The table lists density and volume per atom for 9 crystals of four elements, calculated with r2SCAN in GPAW. Mean atomic mass is fixed by the formula, so it is not a result of these calculations.

| crystal | structure | density (g/cm³) | mean atomic mass (u) | volume per atom (Å³) |
|---|---|---|---|---|
| Zn3Hg3Te5S | P3m1 | 6.7 | 122.33 | 30.24 |
| Cd2HgTeS2 | P3m1 | 6.0 | 102.86 | 28.67 |
| CdCu2GeTe4 | Ama2 | 6.0 | 102.82 | 28.62 |
| ZnCdHg2S4 | P-42m | 6.1 | 88.40 | 24.16 |
| Al3InSbP3 | Pmm2 | 3.6 | 51.31 | 23.81 |
| SrMnSbF | P4/nmm | 5.3 | 70.83 | 22.18 |
| YTaNi2Sn2 | R3m | 8.9 | 104.11 | 19.40 |
| Ta2VWN4 | P3m1 | 13.5 | 81.59 | 10.07 |
| YAl2InO6 | R32 | 5.8 | 35.37 | 10.06 |

Where the mean atomic mass is higher, the volume per atom is usually larger too. YTaNi2Sn2 does not fit this trend. Its mean atomic mass is higher than that of ZnCdHg2S4 (104.11 u against 88.40 u), yet its volume per atom is smaller (19.40 Å³ against 24.16 Å³). A further exception: Ta2VWN4 has a higher mean atomic mass than Al3InSbP3, 81.59 u against 51.31 u, but its volume per atom is smaller, 10.07 Å³ against 23.81 Å³.